Below are 13 crystals that contain aluminium. Their volume per atom, formation energy and density were calculated with PBEsol. The program was VASP 6.6.1. The column with the mean atomic mass needs no calculation. The formula determines it.

```
crystal,structure,volume per atom (Å³),mean atomic mass (u),formation energy (eV/atom),density (g/cm³)
Al8Cu2PtIr,P422,15.127,61,-0.4491,6.68
AlGa3Hg2Se4,Cm,26.486,95,-0.4172,5.98
AlBiO4,P3_121,15.329,50,-1.5431,5.42
AlIn3Sb2As2,Pm,29.946,96,-0.1476,5.30
Al3GaTe4,I422,26.424,83,-0.2072,5.19
AlIn4SbP4,I-4,25.770,73,-0.2228,4.72
Al2In3As3P2,R3m,24.916,69,-0.2880,4.57
Al5Ga3N8,P3m1,10.805,29,-1.1785,4.38
Al3SbAs2,Cm,24.914,59,-0.3050,3.92
Al3As2N,I-4m2,17.695,41,-0.4995,3.83
Al6SbN5,P3m1,12.836,29,-1.1653,3.81
Al2GaAsP2,Cm,21.161,43,-0.4688,3.41
AlBP2,P-4m2,15.706,25,-0.2457,2.64
```

As a rule, a higher mean atomic mass goes with a higher density in this table. Compare AlIn3Sb2As2 with Al8Cu2PtIr. AlIn3Sb2As2 has a mean atomic mass of 96 u, Al8Cu2PtIr one of 61 u. Still, AlIn3Sb2As2 has a lower density, with 5.30 g/cm³ against 6.68 g/cm³. AlIn3Sb2As2 is less dense than Al8Cu2PtIr even with heavier atoms. Density is the mean atomic mass divided by the volume per atom. The volume per atom is 29.946 Å³ for AlIn3Sb2As2 and 15.127 Å³ for Al8Cu2PtIr. The volume difference is what makes AlIn3Sb2As2 less dense. 4 crystals in the table contain phosphorus. Their mean density is 3.83 g/cm³. The mean for the others is 4.95 g/cm³.